## Films that contain iodine: electron affinity and minimum direct gap

Calculated values of electron affinity and minimum direct gap for 8 films that contain iodine follow. Method: PBEsol, program: GPAW. Structures were relaxed beforehand with PBE.

```
crystal         crystal structure                     film  electron affinity (eV)  minimum direct gap (eV)
AgIO4(110)                  I-42m                   14.7 Å                    6.40                     0.64
KIO4(001)                  I4_1/a                   13.0 Å                    5.16                     2.61
CsI3(001)                    Pnma                   15.7 Å                    4.22                     1.81
CsInI2(10-10)               P-3m1                   17.9 Å                    2.83                     2.49
CsTlI2(10-10)               P-3m1                    9.0 Å                    2.61                     2.99
Li4ICl3(10-10)                  –   14 Å, I at the surface                    2.33                     3.38
Rb2KI3(001)                     –  11 Å, Rb at the surface                    1.65                     3.87
CsRbICl(11-20)                R3m                    5.1 Å                    1.53                     3.82
```

The electron affinity is largest for AgIO4(110) at 6.40 eV and smallest for CsRbICl(11-20) at 1.53 eV. Crystals with a larger electron affinity mostly have a smaller minimum direct gap. Counterexample: KIO4(001), electron affinity 5.16 eV, minimum direct gap 2.61 eV, against CsI3(001), electron affinity 4.22 eV, minimum direct gap 1.81 eV. The electron affinity is larger for KIO4(001), the minimum direct gap larger.